I calculated the effective hole masses of 6 crystals that contain titanium with PBEsol in CP2K 2026.2, and the table below lists the results. I used structures relaxed beforehand with LDA. The mean atomic mass is fixed by the formula, so it is not part of the calculated results.

| crystal | mean atomic mass (u) | hole mass (mₑ) |
|---|---|---|
| BaSrTiSnO6 (Pmmm) | 48.8 | 1.03 |
| Ba2HfTiO6 (P4/mmm) | 59.7 | 1.11 |
| Sr3ZrHfTiO9 (Amm2) | 48.3 | 1.29 |
| Ba2ZrTiO6 (P4/mmm) | 51.0 | 1.15 |
| Ba2TiSnO6 (P4/mmm) | 53.7 | 1.02 |
| ZrTiGe2O6 (P4/mmm) | 38.0 | 1.51 |

The effective hole mass runs from 1.02 mₑ for Ba2TiSnO6 up to 1.51 mₑ for ZrTiGe2O6. I see a tendency for the mean atomic mass to be lower where the effective hole mass is larger.

Compare Ba2HfTiO6 and BaSrTiSnO6. The effective hole mass of Ba2HfTiO6 is larger (1.11 mₑ against 1.03 mₑ), and still its mean atomic mass is higher (59.7 u against 48.8 u). Mean effective hole mass: 1.32 mₑ over the 3 crystals that contain zirconium, 1.05 mₑ over all others.